This page collects the maximum atomic spin moment, maximum shift of a host atom, outward shift of the neighbours and gap between filled and empty levels of 11 point defects in crystals that contain chlorine, as calculated with PBEsol in VASP.

```
crystal    crystal structure                                      defect  max. spin moment of an atom (μB)  max. shift of a host atom (Å)  mean outward shift of neighbours (Å)  gap between filled and empty levels (eV)
KFeCl4                P2_1/c  Cl vacancy (site 2 of 4), cell of 23 atoms                              3.71                          1.519                                   1.5                                      0.00
K2PtCl4               P4/mmm                Pt vacancy, cell of 27 atoms                              0.36                          0.335                                   0.3                                      0.00
K2PdCl4               P4/mmm                Pd vacancy, cell of 27 atoms                              0.22                          0.184                                   0.2                                      0.00
CaH2CClO3               C2/m                Cl vacancy, cell of 31 atoms                              0.10                          0.251                                   0.2                                      0.00
BaCSNCl               P2_1/m           C-on-N antisite, cell of 30 atoms                              0.20                          0.230                                   0.0                                      0.30
K2BrCl                  R-3m                Cl vacancy, cell of 27 atoms                              0.01                          0.052                                   0.0                                      0.12
BaClF                 P4/nmm                 F vacancy, cell of 23 atoms                              0.03                          0.031                                   0.0                                      0.45
CsCl               CsCl type                Cl vacancy, cell of 31 atoms                              0.01                          0.021                                   0.0                                      0.40
NaCl               rock salt                Cl vacancy, cell of 53 atoms                              0.01                          0.002                                   0.0                                      0.45
Rb2PtCl6               Fm-3m                Cl vacancy, cell of 35 atoms                              0.47                          0.157                                   0.0                                      0.56
Cs2TeCl6               Fm-3m         Te-on-Cl antisite, cell of 36 atoms                              0.41                          0.201                                  −0.2                                      0.00
```

There is a general tendency here: where the maximum atomic spin moment is larger, the maximum shift of a host atom is usually larger as well. One exception is the Cl vacancy in Rb2PtCl6 against the Cl vacancy in CaH2CClO3: the Cl vacancy in Rb2PtCl6 has the larger maximum atomic spin moment (0.47 μB against 0.10 μB), yet its maximum shift of a host atom is smaller, at 0.157 Å compared with 0.251 Å.